We calculated the transverse speed of sound and Poisson's ratio of 11 crystals of space group C2 with SevenNet-l3i5, using SevenNet. The results are shown in the table below. The column with the mean atomic mass is different from the others, because it depends only on the formula and not on any calculation.

```json
[
  {"crystal": "MgGa2Se2S2", "transverse speed of sound (km/s)": 2.227, "mean atomic mass (u)": 55.1, "Poisson's ratio": 0.28},
  {"crystal": "Si3Ge2SnN8", "transverse speed of sound (km/s)": 4.445, "mean atomic mass (u)": 32.9, "Poisson's ratio": 0.30},
  {"crystal": "Y2TaNbO8", "transverse speed of sound (km/s)": 3.072, "mean atomic mass (u)": 48.3, "Poisson's ratio": 0.31},
  {"crystal": "La2TaNbO8", "transverse speed of sound (km/s)": 2.640, "mean atomic mass (u)": 56.6, "Poisson's ratio": 0.32},
  {"crystal": "YInSi2O7", "transverse speed of sound (km/s)": 3.626, "mean atomic mass (u)": 33.8, "Poisson's ratio": 0.32},
  {"crystal": "YTiTa2O8", "transverse speed of sound (km/s)": 2.536, "mean atomic mass (u)": 52.2, "Poisson's ratio": 0.33},
  {"crystal": "Sc2TaNbO8", "transverse speed of sound (km/s)": 2.926, "mean atomic mass (u)": 41.0, "Poisson's ratio": 0.34},
  {"crystal": "Hf3Si2Ge2SnO16", "transverse speed of sound (km/s)": 3.169, "mean atomic mass (u)": 46.3, "Poisson's ratio": 0.34},
  {"crystal": "NaLiTaNbO6", "transverse speed of sound (km/s)": 2.083, "mean atomic mass (u)": 40.0, "Poisson's ratio": 0.35},
  {"crystal": "YScTi2O7", "transverse speed of sound (km/s)": 3.343, "mean atomic mass (u)": 31.1, "Poisson's ratio": 0.35},
  {"crystal": "HfSi5Ge6", "transverse speed of sound (km/s)": 2.116, "mean atomic mass (u)": 62.9, "Poisson's ratio": 0.37}
]
```

Among these crystals, the transverse speed of sound is highest for Si3Ge2SnN8, where it reaches 4.445 km/s. It is lowest for NaLiTaNbO6, at 2.083 km/s. In this table, a higher transverse speed of sound mostly comes with a lower mean atomic mass. We should read this as a tendency, since not every pair of crystals follows it. We can see an exception when we compare La2TaNbO8 with NaLiTaNbO6. La2TaNbO8 has the higher transverse speed of sound (2.640 km/s against 2.083 km/s), and yet its mean atomic mass of 56.6 u is higher than the 40.0 u of NaLiTaNbO6. We might expect a steady trend when one element moves down its group. In Sc2TaNbO8 2.926 km/s, Y2TaNbO8 3.072 km/s, La2TaNbO8 2.640 km/s, however, the transverse speed of sound goes up at some steps and down at others.

Calculations of this kind do not tell us whether all of these crystals can actually be made. Some of them exist only on paper.